## Calculated distance to the site's neighbours and substitution energy for aluminium-doped crystals

Below are distance to the site's neighbours and substitution energy of 10 aluminium-doped crystals. All values were calculated in UPET 0.3.1 with PET-OMat-S.

```
crystal     crystal structure                      defect  mean distance to neighbours (Å)  substitution energy (eV)
Hf2GeO6                  C222  Al-doped, cell of 36 atoms                             1.76                    −1.594
Cu2GeO4              I4_1/amd  Al-doped, cell of 28 atoms                             1.80                    −2.453
ThLaPt4Si4               Cmmm  Al-doped, cell of 30 atoms                             2.55                     0.005
Mg2SiGeO6                  R3  Al-doped, cell of 40 atoms                             1.92                     0.712
Ga2InAs3                 Pmm2  Al-doped, cell of 24 atoms                             2.50                    −0.289
Mg2SiSnN4                 I-4  Al-doped, cell of 32 atoms                             1.91                    −1.755
Ge3N4                  P6_3/m  Al-doped, cell of 28 atoms                             1.86                    −1.605
CuAsS                    Pnma  Al-doped, cell of 24 atoms                             2.44                    −0.266
Mo3Si                   Pm-3n  Al-doped, cell of 32 atoms                             2.76                     0.345
GaHg2PtPb2               R-3m  Al-doped, cell of 24 atoms                             2.99                     0.942
```

A larger distance to the site's neighbours tends to go with a higher substitution energy, with some exceptions. Compared with Al-doped Mg2SiGeO6, Al-doped ThLaPt4Si4 has the larger distance to the site's neighbours (2.55 Å against 1.92 Å), yet its substitution energy of 0.005 eV is lower than the 0.712 eV of Al-doped Mg2SiGeO6. Mean distance to the site's neighbours: 1.83 Å for the 4 crystals that contain germanium, 2.52 Å for the rest. All defects are neutral. Their energies are for atoms exchanged with the pure elements.